# Calculated minimum optical phonon frequency, mean nearest-neighbour distance and density of crystals of space group P4/mmm

This table collects the calculated minimum optical phonon frequency, mean nearest-neighbour distance and density of 11 crystals of space group P4/mmm. MACE 0.3.16 serves for all calculations, which use MACE-MPA-0.

```json
[
  {"crystal": "TaCoRu2", "min. optical phonon at Γ (cm⁻¹)": 90.92, "mean nearest-neighbour distance (Å)": 2.70, "density (g/cm³)": 13.1},
  {"crystal": "Al2CuRu", "min. optical phonon at Γ (cm⁻¹)": 119.39, "mean nearest-neighbour distance (Å)": 2.58, "density (g/cm³)": 6.8},
  {"crystal": "FeNi6Sn", "min. optical phonon at Γ (cm⁻¹)": 75.40, "mean nearest-neighbour distance (Å)": 2.52, "density (g/cm³)": 9.1},
  {"crystal": "Al4CoPt", "min. optical phonon at Γ (cm⁻¹)": 105.53, "mean nearest-neighbour distance (Å)": 2.48, "density (g/cm³)": 6.2},
  {"crystal": "Ba2HfPbO6", "min. optical phonon at Γ (cm⁻¹)": 68.49, "mean nearest-neighbour distance (Å)": 2.29, "density (g/cm³)": 8.1},
  {"crystal": "Ba3Zr2TiO9", "min. optical phonon at Γ (cm⁻¹)": -316.12, "mean nearest-neighbour distance (Å)": 2.23, "density (g/cm³)": 5.9},
  {"crystal": "NaScZr2O6", "min. optical phonon at Γ (cm⁻¹)": -314.52, "mean nearest-neighbour distance (Å)": 2.20, "density (g/cm³)": 4.2},
  {"crystal": "Ba2NbAsO6", "min. optical phonon at Γ (cm⁻¹)": -410.49, "mean nearest-neighbour distance (Å)": 2.20, "density (g/cm³)": 6.1},
  {"crystal": "TaPb2SbO6", "min. optical phonon at Γ (cm⁻¹)": -173.62, "mean nearest-neighbour distance (Å)": 2.20, "density (g/cm³)": 9.1},
  {"crystal": "CaGeSn2O6", "min. optical phonon at Γ (cm⁻¹)": -233.97, "mean nearest-neighbour distance (Å)": 2.19, "density (g/cm³)": 5.5},
  {"crystal": "Cr2FeSnC", "min. optical phonon at Γ (cm⁻¹)": 45.23, "mean nearest-neighbour distance (Å)": 2.11, "density (g/cm³)": 8.0}
]
```

The minimum optical phonon frequency and the mean nearest-neighbour distance follow a common trend: where the minimum optical phonon frequency is higher, the mean nearest-neighbour distance is usually larger too. Cr2FeSnC and Ba3Zr2TiO9 illustrate a departure: the minimum optical phonon frequency is 45.23 cm⁻¹ for Cr2FeSnC and -316.12 cm⁻¹ for Ba3Zr2TiO9, but the mean nearest-neighbour distance of Cr2FeSnC (2.11 Å) is smaller than that of Ba3Zr2TiO9 (2.23 Å).

CaGeSn2O6 and Ba2NbAsO6 form another exception. CaGeSn2O6 has the higher minimum optical phonon frequency (-233.97 cm⁻¹ versus -410.49 cm⁻¹), yet its mean nearest-neighbour distance is smaller (2.19 Å versus 2.20 Å). Averaged over the 6 crystals that contain oxygen, the minimum optical phonon frequency is -230.04 cm⁻¹. The other crystals give a mean of 87.29 cm⁻¹.

A minus sign in front of a frequency marks it as imaginary. Such a mode means that the crystal is unstable in the structure listed.